Listed here are 11 crystals that contain titanium with their density, Fermi velocity and formation energy. These are calculated values, obtained with PBE in the unnamed code, not measurements. The mean atomic mass is given from the formula of each crystal. No calculation of the structure enters it.

\begin{tabular}{lrrrr}
\hline
crystal & density (g/cm³) & mean Fermi velocity (×10⁵ m/s) & formation energy (eV/atom) & mean atomic mass (u) \\
\hline
TiCo2Bi (Heusler) & 10.3 & 1.404 & 0.07 & 93.68 \\
Ti2SeS (Imm2) & 5.3 & 2.155 & -1.29 & 51.69 \\
TiCo (WC type) & 6.5 & 2.165 & -0.02 & 53.40 \\
TiVWC (R3m) & 9.3 & 2.299 & -0.21 & 73.67 \\
TiCo2Hg (Heusler) & 10.9 & 2.765 & -0.01 & 91.58 \\
TiBeCo2 (Heusler) & 6.7 & 3.157 & -0.43 & 43.69 \\
TiNi (P4/mmm) & 6.5 & 3.196 & -0.34 & 53.28 \\
TiTaAg2 (P2/m) & 10.5 & 3.821 & 0.23 & 111.14 \\
TiWSi2 (P-6m2) & 8.0 & 4.368 & -0.28 & 71.97 \\
TiTaRu2 (P2/m) & 11.3 & 4.715 & -0.17 & 107.74 \\
TiGe2 (P6/mmm) & 6.4 & 5.352 & -0.09 & 64.38 \\
\hline
\end{tabular}

- Of the crystals listed, TiTaAg2 has the highest formation energy, at 0.23 eV/atom, and Ti2SeS has the lowest formation energy, at -1.29 eV/atom.
- The mean atomic mass and the formation energy tend to go together here. Where the mean atomic mass is higher, the formation energy is mostly higher as well.
- Compare TiVWC with TiCo: the mean atomic mass of TiVWC is higher (73.67 u against 53.40 u), while its formation energy is lower (-0.21 eV/atom against -0.02 eV/atom). This runs against the tendency.
- The same departure from the tendency also appears for TiTaRu2 and TiCo2Hg: the mean atomic mass of TiTaRu2 is higher (107.74 u versus 91.58 u), but its formation energy is lower, at -0.17 eV/atom compared with -0.01 eV/atom.

PBE usually gives volumes slightly larger than measured, and so densities slightly too low.